Data on crystals of space group P-3m1 that contain bismuth: formation energy and band gap

The formation energy and band gap of the 8 crystals of space group P-3m1 that contain bismuth in the following table are calculated values, obtained with PBE as implemented in VASP 6.6.1. The mean atomic mass listed in the table is not a result of the calculations but follows directly from the chemical formula.

```
crystal      formation energy (eV/atom)  mean atomic mass (u)  band gap (eV)
NiRuBi2                           0.169                 144.4          0.000
Sn3Bi2                            0.103                 154.8          0.000
Pt3Bi2                           -0.146                 200.6          0.000
Ag3Bi2SbS6                       -0.199                  88.0          0.236
CaMg2Bi2                         -0.537                 101.3          0.403
Nb2BiAsS4                        -0.744                  74.7          0.000
Cs3Bi2Br9                        -1.359                 109.7          2.607
Cs4NbBiCl12                      -1.616                  69.9          0.853
```

There is a general tendency for the formation energy to be lower in crystals whose band gap is larger. This is not without exceptions. Ag3Bi2SbS6, whose band gap of 0.236 eV is larger than that of Nb2BiAsS4 (0.000 eV), has a formation energy of -0.199 eV/atom, which is higher than the -0.744 eV/atom of Nb2BiAsS4.